# Results for crystals of space group Cm, effective hole mass, band gap and effective electron mass

Below, the effective hole mass, band gap and effective electron mass of 9 crystals of space group Cm are shown. These values were obtained from RPBE calculations in GPAW. A separate method, PBEsol, was used earlier to relax the structures. The mean atomic mass is not a result of the calculations. It follows from the formula. With RPBE, band gaps usually come out smaller than measured values.

\begin{tabular}{lrrrr}
\hline
crystal & hole mass (mₑ) & band gap (eV) & mean atomic mass (u) & electron mass (mₑ) \\
\hline
LuGa3O6 & 1.07 & 2.44 & 48 & 0.275 \\
Al2GaIn3As3P3 & 0.16 & 0.66 & 65 & 0.089 \\
TaNbAl2O8 & 2.85 & 3.69 & 38 & 1.481 \\
YAl2Ga4InN8 & 2.26 & 1.76 & 41 & 0.191 \\
ScAlGa2In2N6 & 1.19 & 1.43 & 44 & 0.206 \\
AlGa3In2N6 & 0.40 & 1.21 & 46 & 0.145 \\
AlGa2In3As3P3 & 0.12 & 0.37 & 69 & 0.063 \\
Sc2TaNbO8 & 7.25 & 3.41 & 41 & 1.078 \\
Ga3InO6 & 3.23 & 2.02 & 42 & 0.225 \\
\hline
\end{tabular}

A tendency is seen between mean atomic mass and effective hole mass. Where the mean atomic mass is higher, the effective hole mass is mostly smaller. Sc2TaNbO8 is an exception. Its mean atomic mass is higher than that of TaNbAl2O8 (41 u against 38 u). Yet its effective hole mass, 7.25 mₑ, is larger than that of TaNbAl2O8, 2.85 mₑ. The effective hole mass ranges from 0.12 mₑ for AlGa2In3As3P3 to 7.25 mₑ for Sc2TaNbO8.